Values of band gap and formation energy are given for 18 crystals that contain iodine. They were obtained from PBE+D3(BJ) calculations run in VASP.

```
crystal     structure  band gap (eV)  formation energy (eV/atom)
LiAuI4         P2_1/c            0.5                      -0.734
BeIBr            Ima2            4.5                      -0.981
YTaIBr7            P1            1.2                      -1.440
CdHg3I3Br5       Pmm2            1.2                      -0.678
GaCuI4           P2/m            0.0                      -0.537
Mg2PbI6           R3m            2.5                      -1.205
TiPbI3Cl3          P3            1.2                      -1.240
NbAsI            P3m1            0.0                      -0.307
InCuI3Br           Cm            0.2                      -0.644
CdHg3I5Br3       Pmm2            1.1                      -0.663
PbI2             P3m1            2.2                      -0.935
InCuI4           R-3m            0.0                      -0.503
SnPI             P3m1            0.0                      -0.162
As2P5I3            Cm            0.0                       0.012
NbAlP2I2         P2/m            0.0                      -0.256
ZnHgSbI          P3m1            0.0                      -0.169
ZrI4             P2/c            1.7                      -1.253
SbAsSeSI2        P2_1            1.3                      -0.424
```

Crystals with a higher formation energy tend to have a smaller band gap. A deviation: SbAsSeSI2 has formation energy -0.424 eV/atom and band gap 1.3 eV, while LiAuI4 has formation energy -0.734 eV/atom and band gap 0.5 eV. Although the formation energy of SbAsSeSI2 is higher, its band gap is larger. For the 3 members that contain phosphorus, the mean formation energy is -0.135 eV/atom. For all other members it is -0.781 eV/atom. As2P5I3 has the highest formation energy in the table, 0.012 eV/atom. The lowest is that of YTaIBr7, -1.440 eV/atom.